All values in this table were calculated with PBEsol, using VASP 6.6.1. It covers the formation energy, density and mean nearest-neighbour distance of 18 crystals of space group P-62c. Calculations of this kind did not show whether all of these crystals could be synthesised, and some were known only as hypothetical structures.

```json
[
  {"crystal": "Zr6AlCoSb", "formation energy (eV/atom)": -0.48, "density (g/cm³)": 6.921, "mean nearest-neighbour distance (Å)": 2.77},
  {"crystal": "Ca3Ag3As2P", "formation energy (eV/atom)": -0.81, "density (g/cm³)": 5.721, "mean nearest-neighbour distance (Å)": 2.75},
  {"crystal": "Pd6Si2Ge", "formation energy (eV/atom)": -0.71, "density (g/cm³)": 10.007, "mean nearest-neighbour distance (Å)": 2.47},
  {"crystal": "Ta2NbP3", "formation energy (eV/atom)": -0.42, "density (g/cm³)": 8.638, "mean nearest-neighbour distance (Å)": 2.42},
  {"crystal": "V2WP3", "formation energy (eV/atom)": -0.80, "density (g/cm³)": 7.805, "mean nearest-neighbour distance (Å)": 2.39},
  {"crystal": "W3P2N", "formation energy (eV/atom)": -0.17, "density (g/cm³)": 13.329, "mean nearest-neighbour distance (Å)": 2.36},
  {"crystal": "W3PN2", "formation energy (eV/atom)": -0.09, "density (g/cm³)": 14.517, "mean nearest-neighbour distance (Å)": 2.25},
  {"crystal": "BaAlGaBr2O3", "formation energy (eV/atom)": -2.18, "density (g/cm³)": 4.927, "mean nearest-neighbour distance (Å)": 2.18},
  {"crystal": "Ta2NbC3", "formation energy (eV/atom)": -0.12, "density (g/cm³)": 11.397, "mean nearest-neighbour distance (Å)": 2.15},
  {"crystal": "TaV2C3", "formation energy (eV/atom)": -0.15, "density (g/cm³)": 8.916, "mean nearest-neighbour distance (Å)": 2.14},
  {"crystal": "V2WC3", "formation energy (eV/atom)": -0.17, "density (g/cm³)": 9.390, "mean nearest-neighbour distance (Å)": 2.12},
  {"crystal": "V2WN3", "formation energy (eV/atom)": -1.13, "density (g/cm³)": 10.126, "mean nearest-neighbour distance (Å)": 2.08},
  {"crystal": "TiTaNbN3", "formation energy (eV/atom)": -1.50, "density (g/cm³)": 9.278, "mean nearest-neighbour distance (Å)": 2.06},
  {"crystal": "BaAlAsO3F2", "formation energy (eV/atom)": -2.53, "density (g/cm³)": 4.805, "mean nearest-neighbour distance (Å)": 1.97},
  {"crystal": "BaAlGaO3F2", "formation energy (eV/atom)": -2.96, "density (g/cm³)": 5.115, "mean nearest-neighbour distance (Å)": 1.94},
  {"crystal": "BaAlPO3F2", "formation energy (eV/atom)": -2.52, "density (g/cm³)": 4.112, "mean nearest-neighbour distance (Å)": 1.92},
  {"crystal": "BaAlBO3F2", "formation energy (eV/atom)": -3.25, "density (g/cm³)": 4.546, "mean nearest-neighbour distance (Å)": 1.73},
  {"crystal": "BaBe3O4", "formation energy (eV/atom)": -2.79, "density (g/cm³)": 4.387, "mean nearest-neighbour distance (Å)": 1.73}
]
```

A higher density mostly went together with a higher formation energy. V2WN3 and Ta2NbP3 went against this trend. V2WN3 had the higher density of the two (10.126 g/cm³ against 8.638 g/cm³), yet its formation energy was lower: -1.13 eV/atom against -0.42 eV/atom. Averaged over the 6 crystals that contain barium, the density was 4.649 g/cm³. For the rest it was 9.670 g/cm³.